### Calculated volume per atom, elastic constant C44 and Debye temperature for a set of crystals of four elements

The table lists 9 crystals of four elements. For each, the volume per atom, elastic constant C44 and Debye temperature come from PET-OMat-S calculations run in UPET.

```
crystal             volume per atom (Å³)  C44 (GPa)  elastic Debye temperature (K)
GaIn6As6P (R3m)                    28.40         24                            248
La2AlGaNi8 (P-6m2)                 14.95         54                            353
Hf2TaSiC2 (P3m1)                   14.01        145                            443
ZrWMoC2 (R3m)                      12.90        103                            470
ZnCd5Se4S2 (P3m1)                  27.58         15                            205
AlFeAu2O4 (R-3m)                   11.66         42                            412
Zn8Te3Se4S (P3m1)                  25.39         20                            241
TiAlMoC (P-3m1)                    13.67        119                            622
VGaGeC (P3m1)                      15.54         27                            285
```

Crystals with a higher Debye temperature mostly have a higher elastic constant C44 as well, though not without exceptions. Compare ZrWMoC2 with Hf2TaSiC2: Debye temperature 470 K against 443 K, elastic constant C44 103 GPa against 145 GPa. The Debye temperature of ZrWMoC2 is higher, and still its elastic constant C44 is lower.

TiAlMoC has the highest Debye temperature in the table (622 K). The lowest Debye temperature belongs to ZnCd5Se4S2 (205 K). The mean Debye temperature is 455 K for the 4 crystals that contain carbon and 292 K for the remainder.

Whether each of these crystals can actually be made is not something these calculations show. Some are known only on paper.